We calculated the refractive index, maximum zone-centre phonon frequency without LO shift, minimum optical phonon frequency and minimum direct gap of 7 crystals that contain silicon with r2SCAN, using the unnamed plane-wave code. The results are listed below.

| crystal | structure | long-wavelength refractive index | max. phonon at Γ, no LO shift (cm⁻¹) | min. optical phonon at Γ (cm⁻¹) | minimum direct gap (eV) |
|---|---|---|---|---|---|
| SiF3 | Fm-3m | 1.52 | 676.9 | -96.6 | 4.966 |
| SiS2 | C222_1 | 2.20 | 564.1 | -44.7 | 3.098 |
| In2SiF6 | Fm-3m | 1.69 | 710.9 | 33.1 | 4.085 |
| Li2MgSiSe3S | Cm | 2.10 | 489.8 | 83.5 | 3.003 |
| Si7SnC8 | Pm | 2.64 | 926.6 | 127.1 | 1.932 |
| Mg2SiGeO6 | C2/m | 1.85 | 792.5 | 159.9 | 4.577 |
| BeAl2SiP4 | I-42m | 2.83 | 544.0 | 173.0 | 1.629 |

Of all entries, BeAl2SiP4 has the highest refractive index (2.83) and SiF3 the lowest refractive index (1.52). There is a tendency for the minimum direct gap to be smaller when the refractive index is higher. The tendency does not hold for SiS2 and Li2MgSiSe3S. Although SiS2 has a higher refractive index (2.20 against 2.10), its minimum direct gap of 3.098 eV is larger than the 3.003 eV of Li2MgSiSe3S.

The table lists imaginary phonon frequencies as negative numbers. Where one appears, the structure is not stable in this form.